The mean nearest-neighbour distance and product of resistivity and mean free path given here for 14 crystals of the CsCl type were obtained by calculation, using PBE as implemented in VASP.

```
crystal  mean nearest-neighbour distance (Å)  resistivity × mean free path (×10⁻¹⁶ Ω m²)
SrTl                                    3.57                                      13.924
SrCd                                    3.53                                      14.987
YMg                                     3.29                                      11.433
LaZn                                    3.26                                      11.679
MgSc                                    3.12                                      10.045
LiPb                                    3.09                                       8.601
InPd                                    2.86                                       8.974
ZrOs                                    2.84                                      18.186
ScCu                                    2.83                                       9.907
AuMo                                    2.80                                       5.100
AuW                                     2.80                                       6.116
NbV                                     2.74                                       3.724
GaRu                                    2.62                                       5.821
CrFe                                    2.45                                       5.205
```

In most cases, a crystal whose product of resistivity and mean free path is larger also has a mean nearest-neighbour distance that is larger, although there are exceptions. Compare ZrOs with YMg. Although ZrOs has the larger product of resistivity and mean free path (18.186 ×10⁻¹⁶ Ω m², against 11.433 ×10⁻¹⁶ Ω m² for YMg), its mean nearest-neighbour distance of 2.84 Å is smaller than the 3.29 Å of YMg. SrTl has the largest mean nearest-neighbour distance in this set, 3.57 Å, while CrFe has the smallest, 2.45 Å.